# Results for crystals of two elements: density of states near the Fermi level, formation energy and mean nearest-neighbour distance

For this sheet I ran HSE06 calculations in the unnamed code on 13 crystals of two elements. The table gives the resulting density of states near the Fermi level, formation energy and mean nearest-neighbour distance.

```
crystal,structure,DOS within 0.2 eV of the Fermi level (states/eV per atom),formation energy (eV/atom),mean nearest-neighbour distance (Å)
Na3N,ReO3 type,0.549,0.333,2.350
TaGe,rock salt,0.486,0.063,2.609
Cu2Si,P-62m,0.173,0.012,2.496
AlRu7,I4/mmm,0.740,0.008,2.578
InAg3,I4/mmm,0.255,-0.074,2.973
Pd5Mo,P-62m,0.573,-0.084,2.719
AlAu2,I4/mmm,0.209,-0.332,2.730
Ta3Ru,Cmcm,0.369,-0.343,2.760
Zr3Sn,Pm-3n,1.162,-0.380,2.896
Pd3Se2,R32,0.290,-0.405,2.529
VRe,CsCl type,0.312,-0.543,2.607
PtSn,NiAs type,0.306,-0.713,2.740
Al2Ir,P-62m,0.183,-0.924,2.565
```

In this table I find no clear relation between the formation energy and the density of states near the Fermi level. I find the highest formation energy for Na3N (0.333 eV/atom) and the lowest for Al2Ir (-0.924 eV/atom).